## Computed values of elastic constant C13 and formation energy for crystals of space group I-4m2

This table records the elastic constant C13 and formation energy calculated for 10 crystals of space group I-4m2. MACE was used with MACE-MPA-0 throughout. The mean atomic mass in the table was not a result of the calculations but followed from the formula.

```
crystal,mean atomic mass (u),C13 (GPa),formation energy (eV/atom)
NbSi2BiO8,41,134.5,-2.4360
Cs2INO8,45,6.8,-0.6934
CaNiCuP2,45,57.1,-0.7071
TiTaO4,49,87.1,-3.0424
ZrHfO4,56,119.7,-3.6195
HfCoPdSi2,80,156.8,-0.7094
Zn3Te2S,81,39.8,-0.5479
Cd3Te2S,104,33.5,-0.5153
Ag3Pd3Sb2,111,84.4,-0.2036
Hg3Te2S,148,32.5,-0.1527
```

Of the crystals in the table, HfCoPdSi2 had the highest elastic constant C13, at 156.8 GPa, and Cs2INO8 the lowest, at 6.8 GPa. In most cases, a higher formation energy went with a lower elastic constant C13.

One counterexample was Ag3Pd3Sb2, whose formation energy of -0.2036 eV/atom was higher than that of Cs2INO8, at -0.6934 eV/atom. Its elastic constant C13, 84.4 GPa, was nevertheless higher than the 6.8 GPa found for Cs2INO8. Splitting the table into the 3 crystals that contain sulfur and the rest gave mean elastic constants C13 of 35.3 GPa and 92.3 GPa. CaNiCuP2 and HfCoPdSi2 had nearly the same formation energy, -0.7071 eV/atom and -0.7094 eV/atom, but clearly different elastic constants C13, 57.1 GPa and 156.8 GPa.